**Transverse speed of sound, mean nearest-neighbour distance and shear modulus across crystals that contain silicon, as calculated**

Unnamed-code calculations at the r2SCAN level supplied the transverse speed of sound, mean nearest-neighbour distance and shear modulus of the 8 crystals that contain silicon collected here.

| crystal | structure | transverse speed of sound (km/s) | mean nearest-neighbour distance (Å) | shear modulus (GPa) |
|---|---|---|---|---|
| Hf3TaSiGe | Aem2 | 3.0 | 2.6972 | 113.9 |
| HfSiS | P4/nmm | 3.5 | 2.5994 | 98.4 |
| Cu4SiGeTe6 | Cm | 2.1 | 2.5478 | 25.9 |
| PdPtSi2 | Pmn2_1 | 2.8 | 2.4219 | 76.7 |
| Si6Ge5Sn | P31m | 3.8 | 2.4005 | 58.2 |
| Si9GeSn2 | Fmm2 | 3.6 | 2.4000 | 43.2 |
| Si7Ge | Pm | 4.9 | 2.3566 | 66.7 |
| Zn2SiSnO6 | R3 | 4.2 | 1.8695 | 110.6 |

As a rule, though not without exceptions, the transverse speed of sound is lower where the mean nearest-neighbour distance is larger. One pair that goes against it is Hf3TaSiGe and Cu4SiGeTe6. Although Hf3TaSiGe has the larger mean nearest-neighbour distance, 2.6972 Å compared with 2.5478 Å, its transverse speed of sound of 3.0 km/s is higher than the 2.1 km/s of Cu4SiGeTe6. HfSiS and PdPtSi2 break the pattern as well. At 2.5994 Å, HfSiS has the larger mean nearest-neighbour distance of the two, compared with 2.4219 Å for PdPtSi2, and its transverse speed of sound is nevertheless higher, at 3.5 km/s against 2.8 km/s. Zn2SiSnO6 has the smallest mean nearest-neighbour distance in the set, 1.8695 Å, while that of Hf3TaSiGe is the largest, at 2.6972 Å.